Using PBEsol in GPAW 26.7.0, volume per atom, Fermi velocity and formation energy were calculated for 11 crystals that contain copper, and the table gives the results. The mean atomic mass needs no calculation of the crystal, since the formula fixes it.

```
crystal,volume per atom (Å³),mean Fermi velocity (×10⁵ m/s),formation energy (eV/atom),mean atomic mass (u)
CuPt3 (Cu3Au type),14.2,4.04,-0.1054,162.20
InCuPt (half-Heusler),17.3,9.62,-0.0947,124.48
GaCuS2 (P4/mmm),15.4,7.12,-0.3876,49.35
TiCu2Au (P4/mmm),14.1,2.57,-0.1099,92.98
LiTlCuAu (F-43m),16.0,11.76,-0.1838,117.96
HfCu (CsCl type),16.4,2.62,-0.0989,121.02
LiAl2Cu (P-3m1),18.7,9.25,0.0313,31.11
Ti2AlCu (P4mm),14.9,2.55,-0.2394,46.57
CuAu2Sn (Heusler),17.4,9.35,-0.0258,144.05
CuAgRhRu (F-43m),13.9,2.27,0.5710,93.85
V3Cu (Cu3Au type),12.7,2.39,0.1371,54.09
```

- The volume per atom is largest for LiAl2Cu (18.7 Å³) and smallest for V3Cu (12.7 Å³).
- A tendency is clear: where the volume per atom is larger, the Fermi velocity is mostly higher too.
- Compare LiAl2Cu with LiTlCuAu: LiAl2Cu has the larger volume per atom, 18.7 Å³ against 16.0 Å³, and still its Fermi velocity (9.25 ×10⁵ m/s) is lower than that of LiTlCuAu (11.76 ×10⁵ m/s).